# Calculated minimum direct gap, ionisation energy and electron affinity of films that contain gallium

This table holds calculated values for 11 films that contain gallium. It gives their minimum direct gap, ionisation energy and electron affinity. HSEsol in VASP was used. Relaxation of the structures was done earlier, with PBEsol.

| crystal | crystal structure | film | minimum direct gap (eV) | ionisation energy (eV) | electron affinity (eV) |
|---|---|---|---|---|---|
| GaInAs2(100) | Pmn2_1 | 6.2 Å | 0.919 | 5.44 | 4.520 |
| Ga2BiAs(110) | – | 9 Å, As at the surface | 0.463 | 4.85 | 4.414 |
| Ga2BiSb(110) | – | 9 Å, Sb at the surface | 0.687 | 4.77 | 4.080 |
| GaIn3N4(010) | Cm | 3.4 Å | 2.368 | 6.11 | 3.937 |
| GaSb(10-10) | wurtzite | 14.9 Å | 1.182 | 4.86 | 3.921 |
| Ga3SbAsP(11-20) | P3m1 | 8.1 Å | 1.886 | 5.34 | 3.909 |
| AlGaInAs3(11-20) | P3m1 | 8.2 Å | 1.944 | 5.57 | 3.888 |
| GaInSb2(11-20) | P3m1 | 4.5 Å | 1.856 | 5.51 | 3.655 |
| GaCuO2(11-20) | P6_3/mmc | 4.5 Å | 2.020 | 5.64 | 3.639 |
| GaInBP3(11-20) | P3m1 | 3.7 Å | 2.361 | 5.95 | 3.608 |
| Sc2AlGaN4(11-20) | P3m1 | 8.3 Å | 3.146 | 5.12 | 1.978 |

The largest value of the ionisation energy is 6.11 eV, for GaIn3N4(010). The smallest is 4.77 eV, for Ga2BiSb(110). Crystals with a larger minimum direct gap mostly have a higher ionisation energy. Sc2AlGaN4(11-20) is an exception. Its minimum direct gap is larger than that of AlGaInAs3(11-20) (3.146 eV against 1.944 eV). But its ionisation energy is lower: 5.12 eV against 5.57 eV. Split the table into the 5 crystals that contain indium and the rest. The mean ionisation energy is 5.72 eV for the first group and 5.10 eV for the second.